**Volume per atom and Young's modulus of crystals of space group P6_3/mmc**

For this report, 11 crystals of space group P6_3/mmc were studied. Their volume per atom and Young's modulus, as calculated with PBEsol in VASP 6.6.1, are shown in the table.

```
crystal   volume per atom (Å³)  Young's modulus (GPa)
ZnMoN2                    9.68                    301
NbNi3                    11.87                    266
Li2S                     15.30                     62
Hf2AlN                   15.37                    282
NaLiS                    17.38                     57
Li2MgGa                  18.71                     33
GaCuS2                   18.95                     55
SrAl2As2                 24.44                     95
NaCl                     26.90                     16
KBeSb                    27.09                     59
K3As                     36.55                     18
```

In most cases, a crystal with a higher Young's modulus has a smaller volume per atom. SrAl2As2 departs from this tendency: its Young's modulus is higher than that of NaLiS (95 GPa against 57 GPa), yet its volume per atom is larger (24.44 Å³ against 17.38 Å³). K3As has the largest volume per atom in the table (36.55 Å³), while the smallest volume per atom belongs to ZnMoN2 (9.68 Å³).